Density, minimum optical phonon frequency and maximum zone-centre phonon frequency without LO shift in a set of crystals of space group R3m

The table below lists the density, minimum optical phonon frequency and maximum zone-centre phonon frequency without LO shift of 8 crystals of space group R3m, as calculated with PBE+D3(BJ) in VASP.

| crystal | density (g/cm³) | min. optical phonon at Γ (cm⁻¹) | max. phonon at Γ, no LO shift (cm⁻¹) |
|---|---|---|---|
| Hg2TeSe | 7.80 | 16.89 | 158.8 |
| Al4TeSe2S | 3.52 | 22.27 | 460.3 |
| Mg2BiBr | 4.32 | 33.68 | 266.4 |
| InSe | 5.49 | 38.56 | 222.5 |
| Bi2Te2S | 7.67 | 41.93 | 199.4 |
| AgBiPI | 7.57 | 57.22 | 248.9 |
| Mg2AsCl | 2.59 | 60.08 | 331.2 |
| PtTeS | 9.57 | 96.73 | 219.8 |

As the maximum zone-centre phonon frequency without LO shift increases, the density mostly decreases. Compare Al4TeSe2S with Mg2AsCl. The maximum zone-centre phonon frequency without LO shift is higher for Al4TeSe2S (460.3 cm⁻¹, against 331.2 cm⁻¹), while the density of Al4TeSe2S is higher (3.52 g/cm³, against 2.59 g/cm³). Although the maximum zone-centre phonon frequency without LO shift is almost equal for InSe (222.5 cm⁻¹) and PtTeS (219.8 cm⁻¹), the density differs markedly, at 5.49 g/cm³ against 9.57 g/cm³.